Calculated formation energies for crystals of space group Cm that contain arsenic

The table covers 12 crystals of space group Cm that contain arsenic. Its columns give the formation energies, computed with PBE in GPAW 26.7.0. Bear in mind that the mean atomic mass is not a computed value. The formula fixes it. Whether each crystal can be made is not shown by these calculations. Some exist only on paper.

| crystal | mean atomic mass (u) | formation energy (eV/atom) |
|---|---|---|
| Ga2In3Sb4As | 105 | -0.15 |
| In8Sb3As5 | 104 | -0.19 |
| In3SbAs2 | 103 | -0.19 |
| GaIn4Sb2As3 | 100 | -0.19 |
| Ga3In3SbAs5 | 87 | -0.25 |
| AlGa2In2Sb2As3 | 86 | -0.25 |
| Ga3SbAs2 | 80 | -0.26 |
| Al2GaIn9As12 | 86 | -0.28 |
| Al2SbAs | 63 | -0.31 |
| Al2In3As5 | 77 | -0.33 |
| Al3Ga4As7 | 63 | -0.40 |
| Al6SbAs4P | 51 | -0.44 |

Of all the crystals here, Ga2In3Sb4As has the highest formation energy: -0.15 eV/atom. At the other end sits Al6SbAs4P, with -0.44 eV/atom. On the whole, a crystal with a higher mean atomic mass also has a higher formation energy. This is a tendency, not a law. Compare Al2GaIn9As12 and Ga3SbAs2. Al2GaIn9As12 has the higher mean atomic mass, 86 u against 80 u. But its formation energy, -0.28 eV/atom, is lower than the -0.26 eV/atom of Ga3SbAs2. Take the averages. The 6 crystals that contain aluminium come to -0.34 eV/atom in formation energy, and the rest to -0.21 eV/atom.